# Silicon vacancies: maximum atomic spin moment and gap between filled and empty levels

The table lists the maximum atomic spin moment and gap between filled and empty levels of 11 silicon vacancies. All values were calculated with r2SCAN in the unnamed plane-wave code. The atomic positions and cells had already been relaxed with PBEsol.

```
crystal    crystal structure                                      defect  max. spin moment of an atom (μB)  gap between filled and empty levels (eV)
MgSiN2                Pna2_1                Si vacancy, cell of 31 atoms                             0.558                                     0.362
LuYSi2O7                  C2                Si vacancy, cell of 32 atoms                             0.893                                     1.254
ZnSiO3                    Cm  Si vacancy (4-fold site), cell of 29 atoms                             0.611                                     0.000
ZrHfSi2O8              I-4m2  Si vacancy (site 2 of 2), cell of 47 atoms                             0.823                                     0.077
HfSiO4                I4_1/a                Si vacancy, cell of 23 atoms                             0.719                                     1.250
SiCO4                     P2  Si vacancy (site 2 of 2), cell of 35 atoms                             0.632                                     1.184
Si2GeN4                   Pm  Si vacancy (site 2 of 4), cell of 41 atoms                             0.677                                     0.462
LuScSi2O7                 C2                Si vacancy, cell of 32 atoms                             0.930                                     1.173
Si3GeO8                   C2  Si vacancy (site 2 of 2), cell of 47 atoms                             0.745                                     0.771
ZnCdSi2O6                 R3  Si vacancy (site 2 of 2), cell of 39 atoms                             0.460                                     0.000
Si4SnC5                   Cm  Si vacancy (site 3 of 4), cell of 29 atoms                             0.392                                     0.000
```

The Si vacancy in SiCO4 (1.184 eV) and the Si vacancy in LuScSi2O7 (1.173 eV) are close in gap between filled and empty levels. In maximum atomic spin moment they are far apart, at 0.632 μB and 0.930 μB. Crystals with a larger gap between filled and empty levels mostly have a larger maximum atomic spin moment as well. An exception is the Si vacancy in SiCO4. Its gap between filled and empty levels of 1.184 eV is larger than the 0.077 eV of the Si vacancy in ZrHfSi2O8. Its maximum atomic spin moment of 0.632 μB is smaller than the 0.823 μB of the Si vacancy in ZrHfSi2O8. The Si vacancy in HfSiO4 and the Si vacancy in LuScSi2O7 also depart from the tendency: the Si vacancy in HfSiO4 has the larger gap between filled and empty levels (1.250 eV against 1.173 eV), yet its maximum atomic spin moment is smaller (0.719 μB against 0.930 μB).